### Calculated Young's modulus and mean nearest-neighbour distance for crystals that contain arsenic

Below you will find 18 crystals that contain arsenic. Their Young's modulus and mean nearest-neighbour distance were calculated with PET-OMat-S, and UPET was the program used. Strictly speaking, the mean atomic mass is not a result of these calculations but a value that follows from the formula.

| crystal | structure | Young's modulus (GPa) | mean atomic mass (u) | mean nearest-neighbour distance (Å) |
|---|---|---|---|---|
| Ca2AlCd2As | P-6 | 62.7 | 67.81 | 2.9228 |
| CdSnAs2 | R-3m | 54.9 | 95.24 | 2.8561 |
| GaAlAs2 | P4/mmm | 86.4 | 61.64 | 2.6718 |
| AlIn3BiAs3 | R3m | 48.4 | 100.65 | 2.6692 |
| BaNiPdAs2 | P2_1/m | 64.0 | 90.46 | 2.6190 |
| In4AsP3 | Cm | 74.8 | 78.39 | 2.5927 |
| TiAs | P6_3/mmc | 172.0 | 61.39 | 2.5671 |
| Zn2Ni2SbAs | P4mm | 67.3 | 74.14 | 2.5646 |
| AlGaSbAs | Pm | 80.0 | 73.35 | 2.5413 |
| Al2Ga3Sb3AsP | Cm | 82.1 | 73.43 | 2.5172 |
| Al3In2As5 | R3m | 81.5 | 68.52 | 2.5146 |
| Ga3In3As4P2 | Cm | 78.9 | 76.27 | 2.4924 |
| AlInAsP | Pmm2 | 87.3 | 61.92 | 2.4754 |
| Al4SbAs2P | R3m | 90.8 | 51.31 | 2.4733 |
| Al4SbAs2P | Cm | 93.2 | 51.31 | 2.4581 |
| NiPt3As8 | R-3 | 176.9 | 103.61 | 2.4528 |
| Ni3PtAs8 | R-3 | 139.4 | 80.88 | 2.4148 |
| MnAlFeAs | P2_1 | 172.8 | 53.17 | 2.3737 |

Next, compare mean nearest-neighbour distance and Young's modulus. In this table, a larger mean nearest-neighbour distance usually goes along with a lower Young's modulus. Looking closely, GaAlAs2 and Zn2Ni2SbAs do not fit the pattern. The mean nearest-neighbour distance is 2.6718 Å for GaAlAs2 and 2.5646 Å for Zn2Ni2SbAs, while the Young's modulus is 86.4 GPa for GaAlAs2 and 67.3 GPa for Zn2Ni2SbAs, so the Young's modulus of GaAlAs2 is higher. The highest Young's modulus belongs to NiPt3As8, at 176.9 GPa. At the other end sits AlIn3BiAs3, whose Young's modulus of 48.4 GPa is the lowest in the table.